The following 7 crystals of space group C2/c are shown with formation energy and maximum atomic spin moment. The calculations used PBE+U and were run in VASP 6.6.1. The mean atomic mass needs no calculation. The formula alone fixes it.

| crystal | formation energy (eV/atom) | mean atomic mass (u) | max. spin moment of an atom (μB) |
|---|---|---|---|
| NaMnF5 | −2.69 | 24.7 | 2.9 |
| NaCaMnF6 | −3.33 | 25.8 | 3.8 |
| CrNiPO5 | −2.30 | 27.7 | 2.9 |
| LiCr2PbF9 | −2.99 | 37.6 | 2.9 |
| Cs3CoGe2O7 | −1.98 | 55.0 | 3.0 |
| MnAg4SeO6 | −0.84 | 55.1 | 3.9 |
| Cs2ZnCo2O4 | −1.42 | 57.0 | 2.6 |

The mean atomic mass does not follow the maximum atomic spin moment in any clear way. The table can be split by whether the crystals contain manganese. The 3 that do have a mean maximum atomic spin moment of 3.5 μB. The others have a mean of 2.9 μB.